Cadmium-doped crystals: substitution energy and maximum gap near the Fermi level

The table below lists the substitution energy and maximum gap near the Fermi level of 17 cadmium-doped crystals, as calculated with PBE in Quantum ESPRESSO.

```
crystal,crystal structure,defect,substitution energy (eV),max. gap near the Fermi level (eV)
Tl2PdCl4,P4/mmm,"Cd-doped, cell of 28 atoms",0.989,1.126
ZnBeO2,P3m1,"Cd-doped, cell of 36 atoms",1.753,1.996
KAg2SbS4,I-42m,"Cd-doped, cell of 32 atoms",-0.223,0.744
AlAs,zinc blende,"Cd-doped, cell of 54 atoms",1.599,1.364
Mg2Zn3O5,R3m,"Cd-doped, cell of 30 atoms",1.043,1.063
YAl3N4,C2/m,"Cd-doped, cell of 32 atoms",4.488,1.947
InCuO2,P6_3/mmc,"Cd-doped, cell of 32 atoms",1.724,0.401
LiCuO,I4/mmm,"Cd-doped, cell of 36 atoms",2.721,0.752
Al2GaN3,P3m1,"Cd-doped, cell of 48 atoms",3.969,2.368
CuAgS,Pnma,"Cd-doped, cell of 24 atoms",0.434,0.227
GaBO3,R-3c,"Cd-doped, cell of 40 atoms",8.196,2.553
Na2CaOF2,P4/mmm,"Cd-doped, cell of 24 atoms",2.325,1.765
ZnCu2O4,I4_1/amd,"Cd-doped, cell of 28 atoms",0.462,0.279
MgZnSiGeO6,R3,"Cd-doped, cell of 40 atoms",4.094,3.045
ScGaCu2O4,P-3m1,"Cd-doped, cell of 32 atoms",7.239,0.780
Li2TaNbO6,R3,"Cd-doped, cell of 40 atoms",3.902,3.095
Ag2BrCl,Imma,"Cd-doped, cell of 32 atoms",-0.064,0.681
```

The substitution energy is highest for Cd-doped GaBO3, at 8.196 eV, and lowest for Cd-doped KAg2SbS4, at -0.223 eV. A higher substitution energy is, for the most part, accompanied by a larger maximum gap near the Fermi level. One departure concerns Cd-doped ScGaCu2O4 and Cd-doped ZnBeO2. With a substitution energy of 7.239 eV, Cd-doped ScGaCu2O4 exceeds Cd-doped ZnBeO2 (1.753 eV), while its maximum gap near the Fermi level, at 0.780 eV, is smaller than that of Cd-doped ZnBeO2, at 1.996 eV. Another such case is that of Cd-doped LiCuO and Cd-doped AlAs. The substitution energy of Cd-doped LiCuO, 2.721 eV, is higher than that of Cd-doped AlAs, 1.599 eV, whereas the maximum gap near the Fermi level of Cd-doped LiCuO (0.752 eV) is smaller than that of Cd-doped AlAs (1.364 eV). Although the substitution energy of Cd-doped ZnBeO2 (1.753 eV) is close to that of Cd-doped InCuO2 (1.724 eV), their maximum gap near the Fermi level differs markedly: 1.996 eV against 0.401 eV.